### Debye temperature, Poisson's ratio and longitudinal speed of sound for a set of crystals that contain oxygen

This table holds the Debye temperature, Poisson's ratio and longitudinal speed of sound that I calculated for 16 crystals that contain oxygen. The calculations were done with SevenNet-0 in SevenNet.

```
crystal,elastic Debye temperature (K),Poisson's ratio,longitudinal speed of sound (km/s)
Ti4TeO3 (P-6m2),304,0.423,5.707
BaSrRu2O6 (Imm2),318,0.394,5.300
MgZn6CdO8 (Cm),376,0.367,5.730
ZrHfGe2O8 (Cm),377,0.366,5.782
Ba3CaMg2B3O9F3 (R3),337,0.353,5.149
HgSnCO (R3m),282,0.337,4.370
Ca2HfRuO6 (C2/m),461,0.326,6.316
CeSnO4 (C2/c),422,0.309,5.727
La2SnPbO6 (R-3),294,0.309,4.274
Rb2Al2SO3 (R-3m),367,0.306,5.702
LiGe2BiO6 (P4/mmm),539,0.271,6.452
SrLaTiAlO6 (F-43m),610,0.266,7.388
YAlO3 (P3m1),403,0.258,4.990
K2NbSbO6 (Fm-3m),636,0.226,7.670
NaLiMgC2O6 (R3),488,0.213,5.394
Te2SO9 (Cmmm),646,0.169,7.430
```

- The highest Poisson's ratio in the table belongs to Ti4TeO3 (0.423), the lowest to Te2SO9 (0.169).
- As a rule, the Poisson's ratio is lower where the Debye temperature is higher, though not in every case.
- An exception is MgZn6CdO8: its Debye temperature (376 K) is higher than that of La2SnPbO6 (294 K), yet its Poisson's ratio (0.367) is higher than that of La2SnPbO6 (0.309).